**Calculated work function and density of states near the Fermi level for films that contain copper**

The work function and density of states near the Fermi level shown here for 9 films that contain copper were obtained by calculation, with optB88-vdW as the method and SIESTA as the program. For the structures themselves we relied on a previous relaxation with PBEsol.

| crystal | crystal structure | film | work function (eV) | DOS within 0.2 eV of the Fermi level (states/eV per atom) |
|---|---|---|---|---|
| CuAg2Sn(100) | Pmn2_1 | 9.2 Å | 4.563 | 0.245 |
| NiCu(10-10) | R-3m | 4.3 Å | 4.950 | 1.346 |
| Al3Cu2Ir(010) | Cmmm | 18.8 Å | 4.724 | 0.317 |
| NiCu2Pt(010) | C2/m | 6.6 Å | 4.724 | 0.944 |
| NiCu5(010) | Cmmm | 5.3 Å | 4.770 | 0.329 |
| ZrCuSiAs(100) | P4/nmm | 5.5 Å | 4.559 | 0.625 |
| Al3Cu2(010) | – | 9 Å, Al at the surface | 4.050 | 0.369 |
| Al2Cu2Sn(010) | – | 9 Å, Sn at the surface | 4.179 | 0.355 |
| CoNiCu(100) | Imm2 | 3.7 Å | 4.241 | 1.333 |

Knowing the density of states near the Fermi level of a crystal in this table tells us little about its work function. If we separate out the 4 crystals that contain nickel, their mean density of states near the Fermi level is 0.988 states/eV per atom, against 0.382 states/eV per atom for the rest. Of all the crystals listed, NiCu(10-10) has the highest density of states near the Fermi level (1.346 states/eV per atom) and CuAg2Sn(100) the lowest (0.245 states/eV per atom).